## Calculated layer spacing and energy above the bulk: sheets that contain tin

Here you find 6 sheets that contain tin. For each of them, the layer spacing and energy above the bulk were calculated with optB88-vdW in SIESTA 5.4.2, and the table shows the results.

| crystal | form | layer spacing (Å) | energy above the bulk (J/m²) |
|---|---|---|---|
| ZrSnN2Cl2 | 2 layers | 9.460 | 0.306 |
| Pt2SnS6 | 2 layers | 5.650 | 0.354 |
| TiSnSe4 | 2 layers | 6.194 | 0.381 |
| SnO | 3 layers | 6.078 | 0.402 |
| ZrSnS4 | 2 layers | 5.843 | 0.420 |
| SnO2 | 3 layers | 4.499 | 0.478 |

On the whole, the energy above the bulk falls as the layer spacing rises: where the layer spacing is larger, the energy above the bulk is mostly lower. SnO and Pt2SnS6 go against this tendency. The layer spacing is 6.078 Å for SnO and 5.650 Å for Pt2SnS6, so it is larger for SnO, but the energy above the bulk of SnO is higher: 0.402 J/m² compared with 0.354 J/m². With 0.478 J/m², the energy above the bulk of SnO2 is the highest in this table. The energy above the bulk of ZrSnN2Cl2, 0.306 J/m², is the lowest.